**Net spin moments per atom of crystals that contain iron**

Below are 8 crystals that contain iron. Their net spin moments per atom were calculated with PBEsol. The program was FLEUR. Before these calculations, all structures were relaxed with PBE. Note the difference between the columns. The mean atomic mass follows from the formula, not from the calculations.

| crystal | net moment per atom (μB) | mean atomic mass (u) |
|---|---|---|
| MnFeNi9Pd (P4mm) | 1.01 | 62 |
| Fe2CoPd (P4/mmm) | 1.93 | 69 |
| Fe4Ni (R-3m) | 2.21 | 56 |
| Fe4Co3Ni (P4/mmm) | 2.12 | 57 |
| Fe5Pt2Os (Cmmm) | 1.44 | 107 |
| Ti2FeCo (P4/mmm) | 0.20 | 53 |
| FePt (R-3m) | 1.61 | 125 |
| FeCo6Ni7 (P4/mmm) | 1.27 | 59 |

Sort the crystals by net spin moment per atom. The mean atomic mass then follows no clear trend. The net spin moment per atom ranges from 0.20 μB for Ti2FeCo to 2.21 μB for Fe4Ni.